### Debye temperature and lattice parameter a for crystals of the Cu3Au type that contain palladium

Listed below are 10 crystals of the Cu3Au type that contain palladium with their Debye temperature and lattice parameter a. All values were calculated with PET-MAD-S 1.6, using UPET.

| crystal | elastic Debye temperature (K) | a (Å) |
|---|---|---|
| LaPd3 | 259.90 | 4.1980 |
| AgPd3 | 261.78 | 3.9598 |
| LuPd3 | 271.52 | 4.0519 |
| AuPd3 | 224.28 | 3.9704 |
| Ag3Pd | 222.77 | 4.0605 |
| Cd3Pd | 196.17 | 4.2090 |
| Cu3Pd | 337.25 | 3.6704 |
| Pd3Sn | 288.41 | 4.0045 |
| Au3Pd | 170.36 | 4.0880 |
| ScPd3 | 335.62 | 3.9739 |

The lowest Debye temperature is that of Au3Pd, 170.36 K. The highest is that of Cu3Pd, 337.25 K. A larger lattice parameter a tends to go with a lower Debye temperature, though not in every case. Not every pair follows the tendency. LuPd3 has a larger lattice parameter a than AuPd3 (4.0519 Å and 3.9704 Å), but its Debye temperature is higher (271.52 K and 224.28 K). LaPd3 and Ag3Pd give one more counter-example. With the larger lattice parameter a of the two, 4.1980 Å against 4.0605 Å, LaPd3 still has the higher Debye temperature: 259.90 K against 222.77 K. The lattice parameter a hardly differs between AgPd3 and ScPd3, 3.9598 Å and 3.9739 Å. Their Debye temperature does: 261.78 K and 335.62 K.